This table collects calculated elastic constant C11, linear thermal expansion coefficient at 300 K, Debye temperature and elastic constant C44 for 10 crystals of space group R-3m. All values come from PET-OMAD-S calculations carried out in UPET 0.3.1.

```
crystal    C11 (GPa)  linear thermal expansion at 300 K (×10⁻⁶/K)  elastic Debye temperature (K)  C44 (GPa)
KLaO2          207.6                                         12.4                         476.45         46
SnPbSe2         75.9                                         26.3                         191.93         42
KYTe2           56.2                                         19.6                         199.42         20
Sr2HN          105.5                                         18.3                         411.53         52
KScO2          220.8                                         13.1                         586.31         46
TaNbC2         474.1                                          6.9                         533.49        187
ScGaIn2N4      327.1                                         12.1                         533.23         90
KTlO2          135.4                                         17.5                         284.00         31
Ni3Pb2S2        90.4                                         18.6                         212.51         34
KYO2           197.4                                         14.4                         461.93         33
```

Crystals with a higher elastic constant C11 tend to have a smaller linear thermal expansion coefficient at 300 K, although the relation is not strict. Compared with KYTe2, SnPbSe2 has the higher elastic constant C11 (75.9 GPa against 56.2 GPa) and yet the larger linear thermal expansion coefficient at 300 K (26.3 ×10⁻⁶/K against 19.6 ×10⁻⁶/K). Descending a group in one element gives the series KScO2 13.1 ×10⁻⁶/K, KYO2 14.4 ×10⁻⁶/K, KLaO2 12.4 ×10⁻⁶/K, yet the linear thermal expansion coefficient at 300 K follows no single direction.